## Calculated minimum direct gaps of crystals of three elements

The table covers 6 crystals of three elements. Their minimum direct gaps were obtained from calculations with GLLB-SC in GPAW 26.7.0. Structure relaxation was done separately, with r2SCAN, before these calculations. The mean atomic mass follows directly from the composition and is not a calculated quantity.

```
crystal   structure  mean atomic mass (u)  minimum direct gap (eV)
AlGa2Sb3       P3m1                    89                     0.58
MgZn5Se6       Pmm2                    69                     2.59
NaIO4        I4_1/a                    36                     4.76
NaReO4       I4_1/a                    46                     5.57
HfSnO4         P2/c                    60                     6.15
SnSiO4           Cc                    35                     6.28
```

Across the table, the minimum direct gap largely falls as the mean atomic mass rises. HfSnO4 and NaIO4 do not follow this: HfSnO4 has the higher mean atomic mass (60 u against 36 u), but its minimum direct gap is larger (6.15 eV against 4.76 eV). The largest minimum direct gap belongs to SnSiO4 and the smallest minimum direct gap to AlGa2Sb3.